Crystals of space group P4/mmm: bulk modulus, maximum zone-centre phonon frequency without LO shift, minimum optical phonon frequency and density

For 9 crystals of space group P4/mmm, the table gives the bulk modulus, maximum zone-centre phonon frequency without LO shift, minimum optical phonon frequency and density as calculated with PBE in the unnamed plane-wave code.

| crystal | bulk modulus (GPa) | max. phonon at Γ, no LO shift (cm⁻¹) | min. optical phonon at Γ (cm⁻¹) | density (g/cm³) |
|---|---|---|---|---|
| Y2CoSn8 | 62.54 | 157.03 | 33.90 | 7.262 |
| Ni2AuSn | 146.84 | 200.80 | 55.93 | 12.019 |
| ZnGaCu2 | 107.91 | 203.29 | 90.64 | 8.125 |
| Sc2CN | 173.14 | 505.27 | 236.05 | 3.967 |
| KPd2As2 | 41.07 | 202.92 | 75.14 | 6.342 |
| V2SiC | 187.96 | 539.06 | -110.36 | 5.000 |
| SnPb3Te3Se | 40.41 | 111.91 | -45.68 | 7.443 |
| LiZnCu2 | 83.12 | 419.52 | 144.75 | 6.516 |
| CaMgZr2P4 | 94.68 | 386.35 | 67.75 | 3.901 |

At the top of the range of density is Ni2AuSn with 12.019 g/cm³. At the bottom is CaMgZr2P4 with 3.901 g/cm³. In most cases, a crystal with a higher maximum zone-centre phonon frequency without LO shift has a lower density. The tendency does not hold for Ni2AuSn and SnPb3Te3Se: Ni2AuSn has the higher maximum zone-centre phonon frequency without LO shift, 200.80 cm⁻¹ against 111.91 cm⁻¹, but a higher density, 12.019 g/cm³ against 7.443 g/cm³. With almost equal maximum zone-centre phonon frequency without LO shift, 200.80 cm⁻¹ for Ni2AuSn and 203.29 cm⁻¹ for ZnGaCu2, the two crystals still differ clearly in density, 12.019 g/cm³ against 8.125 g/cm³. Negative entries in this phonon table are how imaginary frequencies are listed. When one appears, the structure is not stable in the form given.